Using VASP with r2SCAN-L, the band gap, formation energy and lattice parameter a were calculated for 6 crystals of space group P3m1 that contain nitrogen, and the results are collected in the table below. The column with the mean atomic mass follows from the formula alone and is not a calculated result.

| crystal | mean atomic mass (u) | band gap (eV) | formation energy (eV/atom) | a (Å) |
|---|---|---|---|---|
| B4PN3 | 15 | 0.0 | −0.623 | 2.714 |
| Al4PN3 | 23 | 0.0 | −1.121 | 3.263 |
| MgTiN2 | 25 | 1.7 | −1.388 | 3.079 |
| MgZrN2 | 36 | 2.4 | −1.480 | 3.280 |
| MgHfN2 | 58 | 2.7 | −1.568 | 3.243 |
| In4PN3 | 67 | 0.0 | −0.041 | 3.689 |

When the crystals are compared, those with a higher mean atomic mass usually also show a larger lattice parameter a, though there may be exceptions. An exception is MgTiN2: its mean atomic mass is higher than that of Al4PN3 (25 u against 23 u), yet its lattice parameter a is smaller (3.079 Å against 3.263 Å).